**Crystals of space group R3m that contain carbon: mean nearest-neighbour distance, density and density of states near the Fermi level**

We report calculated mean nearest-neighbour distance, density and density of states near the Fermi level for 11 crystals of space group R3m that contain carbon. Calculations used GFN1-xTB in tblite. Mean atomic mass is determined by the formula and was not computed.

| crystal | mean nearest-neighbour distance (Å) | density (g/cm³) | mean atomic mass (u) | DOS within 0.2 eV of the Fermi level (states/eV per atom) |
|---|---|---|---|---|
| TaSi4Ge3C2 | 2.1593 | 5.675 | 53.52 | 0.40 |
| Ge3C | 2.1747 | 5.129 | 57.48 | 0.12 |
| Si4Ge3PbC2 | 2.1722 | 5.108 | 56.15 | 0.22 |
| Si2C3 | 1.7629 | 2.942 | 18.44 | 0.17 |
| Si3Ge3PbC | 2.2285 | 5.100 | 65.17 | 0.22 |
| Si3Ge2SnC2 | 2.1183 | 4.668 | 46.53 | 0.22 |
| Si6SnC | 2.1978 | 3.142 | 37.40 | 0.27 |
| GeSnC8 | 1.6417 | 5.702 | 28.74 | 0.39 |
| Si3GeC6 | 1.7554 | 3.568 | 22.90 | 0.16 |
| Si4Ge4PbC | 2.3197 | 4.768 | 62.21 | 0.33 |
| Si5Ge2C | 2.2624 | 3.134 | 37.21 | 0.08 |

The mean nearest-neighbour distance of Si4Ge4PbC, 2.3197 Å, is the maximum of the set. The minimum, 1.6417 Å, belongs to GeSnC8. The data show a general trend of mean atomic mass rising with mean nearest-neighbour distance. Compared with Si4Ge3PbC2, Si5Ge2C has a larger mean nearest-neighbour distance (2.2624 Å against 2.1722 Å), while its mean atomic mass is lower (37.21 u against 56.15 u). For Si4Ge3PbC2 and Si6SnC, mean nearest-neighbour distance agrees closely (2.1722 Å against 2.1978 Å), but mean atomic mass does not (56.15 u against 37.40 u).